The following table presents the maximum shift of a host atom and density of states near the Fermi level of 11 point defects in crystals that contain cadmium, as calculated with PBE using VASP 6.6.1.

```
crystal,crystal structure,defect,max. shift of a host atom (Å),DOS within 0.4 eV of the Fermi level (states/eV per atom)
CdSnTe3,R3m,"Te interstitial, cell of 36 atoms",3.184,0.51
Mg5Cd,C2/m,"Cd interstitial, cell of 37 atoms",2.390,0.37
CdSn2Te3,P-3m1,"Cd interstitial, cell of 25 atoms",1.306,0.25
Hf2CdAg,P4mm,"Cd interstitial, −1.5% biaxial strain in the (001) plane, cell of 33 atoms",1.222,0.49
Li2Cd4AgAu,R3m,"Li-on-Ag antisite, cell of 32 atoms",0.370,0.32
CdSiH6,R-3,"Si vacancy, cell of 31 atoms",0.280,0.14
Ti4AlCdC2,P-6m2,"C-on-Al antisite, cell of 32 atoms",0.141,0.59
CdSnTeSe,R3m,"Sn-on-Se antisite, cell of 28 atoms",0.140,0.23
CdFeO2,R-3m,"Cd vacancy, cell of 27 atoms",0.133,0.47
MgCd,P3m1,"Cd vacancy (site 1 of 3), cell of 23 atoms",0.083,0.41
CdPd5Se,P4/mmm,"Se-on-Cd antisite, cell of 28 atoms",0.043,0.50
```

Of all the entries, the C-on-Al antisite in Ti4AlCdC2 shows the highest density of states near the Fermi level (0.59 states/eV per atom), while the Si vacancy in CdSiH6 shows the lowest density of states near the Fermi level (0.14 states/eV per atom). The density of states near the Fermi level does not follow the maximum shift of a host atom in any recognizable way across the crystals listed. Although the maximum shift of a host atom of the C-on-Al antisite in Ti4AlCdC2 (0.141 Å) is close to that of the Sn-on-Se antisite in CdSnTeSe (0.140 Å), the two crystals differ markedly in density of states near the Fermi level: 0.59 states/eV per atom against 0.23 states/eV per atom.